For 13 crystals of two elements, the effective electron mass, volume per atom and density were calculated with MS2 using VASP 6.6.1. The results are tabulated below.

| crystal | electron mass (mₑ) | volume per atom (Å³) | density (g/cm³) |
|---|---|---|---|
| Al2O3 (R-3c) | 0.376 | 8.5 | 3.994 |
| SiC (zinc blende) | 0.290 | 10.3 | 3.231 |
| Sc2O3 (R-3c) | 1.716 | 11.8 | 3.868 |
| SnO2 (rutile) | 0.193 | 12.1 | 6.882 |
| In2O3 (R-3c) | 0.161 | 12.8 | 7.197 |
| ScN (P6_3/mmc) | 0.388 | 13.5 | 3.614 |
| SiO2 (P6_222) | 0.520 | 13.7 | 2.434 |
| SiO2 (C222_1) | 0.554 | 15.2 | 2.184 |
| Sn3N4 (P6_3/m) | 0.080 | 16.6 | 5.875 |
| TiO2 (P6_222) | 1.251 | 20.2 | 2.193 |
| ZnSe (R3m) | 0.120 | 22.5 | 5.320 |
| Cs2O (R-3m) | 0.403 | 35.0 | 4.455 |
| CsI (CsCl type) | 0.312 | 49.1 | 4.395 |

- Of all entries, In2O3 gave the highest density (7.197 g/cm³) and SiO2 (C222_1) the lowest (2.184 g/cm³).
- Crystals with a higher density mostly had a smaller effective electron mass.
- An exception appeared between Cs2O and SiC. The density was 4.455 g/cm³ for Cs2O and 3.231 g/cm³ for SiC, but the effective electron mass was 0.403 mₑ and 0.290 mₑ, so the effective electron mass of Cs2O was larger.
- The density hardly differed between SiO2 (C222_1) (2.184 g/cm³) and TiO2 (2.193 g/cm³), while the effective electron mass did: 0.554 mₑ against 1.251 mₑ.